# Crystals of three elements: calculated volume per atom and density

The table that follows reports the volume per atom and density of 8 crystals of three elements, each calculated with LAK in VASP.

<table>
<tr><th>crystal</th><th>structure</th><th>volume per atom (Å³)</th><th>density (g/cm³)</th></tr>
<tr><td>WSiC2</td><td>P3m1</td><td>11.7</td><td>8.361</td></tr>
<tr><td>Sr3P2O8</td><td>R-3m</td><td>13.0</td><td>4.455</td></tr>
<tr><td>TiSiGe</td><td>F222</td><td>15.1</td><td>5.431</td></tr>
<tr><td>Ti2RuMo</td><td>Heusler</td><td>15.7</td><td>7.760</td></tr>
<tr><td>LiInSi</td><td>half-Heusler</td><td>20.9</td><td>3.978</td></tr>
<tr><td>NaYSe2</td><td>R-3m</td><td>26.1</td><td>4.287</td></tr>
<tr><td>AlSb2As3</td><td>I-4m2</td><td>30.1</td><td>4.548</td></tr>
<tr><td>Rb2PtSi2</td><td>P-3m1</td><td>41.0</td><td>3.417</td></tr>
</table>

Of all the entries, WSiC2 reaches the highest density, 8.361 g/cm³, whereas Rb2PtSi2 shows the lowest, 3.417 g/cm³. There is a broad tendency for the density to be lower in crystals whose volume per atom is larger.

The trend does not hold for Ti2RuMo and Sr3P2O8. Although the volume per atom of Ti2RuMo, 15.7 Å³, is larger than that of Sr3P2O8, 13.0 Å³, its density is higher, at 7.760 g/cm³ against 4.455 g/cm³. The higher density of Ti2RuMo compared with Sr3P2O8, despite its larger volume per atom, follows from its mean atomic mass of 73 u, which exceeds the 35 u of Sr3P2O8.